### The surface energy and work function of films with (010) faces

For 11 films with (010) faces, the surface energy and work function come from calculations with PBE in GPAW 26.7.0. The table collects them.

```
crystal        crystal structure    film  surface energy (J/m²)  work function (eV)
K2CuAs(010)                 Cmcm  19.1 Å                    0.6                2.71
TiSi(010)                   Cmmm  12.5 Å                    1.1                3.56
NiPdSiGe(010)             Pmc2_1  12.1 Å                    1.4                4.26
WSiGe(010)                  Fmm2  14.0 Å                    1.9                4.38
GaNi2As(010)              Pmc2_1  17.4 Å                    1.3                4.55
TiSi2(010)                  Fddd  10.3 Å                    1.9                4.61
NiIrSi2(010)              Pmc2_1  17.9 Å                    2.6                4.67
TiTa3(010)                  Cmmm   9.3 Å                    2.2                4.67
PtIrGe2(010)              Pmc2_1  12.5 Å                    1.6                4.78
MgZnO2(010)                 Cmmm   3.9 Å                    3.1                4.79
W5Mo(010)                   Cmmm   9.0 Å                    3.2                4.79
```

The work function and the surface energy tend to rise together. A larger work function usually comes with a higher surface energy. PtIrGe2(010) and WSiGe(010) go against this. PtIrGe2(010) has a larger work function (4.78 eV against 4.38 eV), yet its surface energy is lower (1.6 J/m² against 1.9 J/m²). At the top of the range in surface energy is W5Mo(010), with 3.2 J/m². At the bottom is K2CuAs(010), with 0.6 J/m².